## Computed volume per atom, elastic constant C12 and elastic constant C11 for crystals that contain zinc

Calculations with SevenNet-0 in SevenNet gave the volume per atom, elastic constant C12 and elastic constant C11 of 11 crystals that contain zinc, which are listed in the table.

```
crystal     structure  volume per atom (Å³)  C12 (GPa)  C11 (GPa)
Mg4Zn3O7         R-3m                 9.878      102.2     261.04
Zn3BN3         P4/mmm                10.543       78.2     283.58
Zn2Hg2SeS3       P3m1                24.310       43.6      73.22
Mg2Zn3O5        I-4m2                12.369       61.2     196.80
ZnAgSbO4          I-4                17.113       45.3      64.40
ZrZnCu2Se4      I-42m                23.906       58.8      59.43
ZnNiTe2           R3m                26.222       37.9      58.28
ZnSiSb2          P3m1                28.540       45.7      60.69
Sc2ZnO4        spinel                12.278      111.7     208.63
MgZn4O5           R3m                12.389       99.0     196.97
Zn6TeSeS4        P3m1                22.235       50.2      95.29
```

Crystals with a larger volume per atom mostly had a lower elastic constant C11. Against this, Zn3BN3 had a larger volume per atom than Mg4Zn3O7 (10.543 Å³ and 9.878 Å³), while its elastic constant C11 was higher (283.58 GPa and 261.04 GPa). The highest elastic constant C11 in the table belonged to Zn3BN3 (283.58 GPa), the lowest to ZnNiTe2 (58.28 GPa).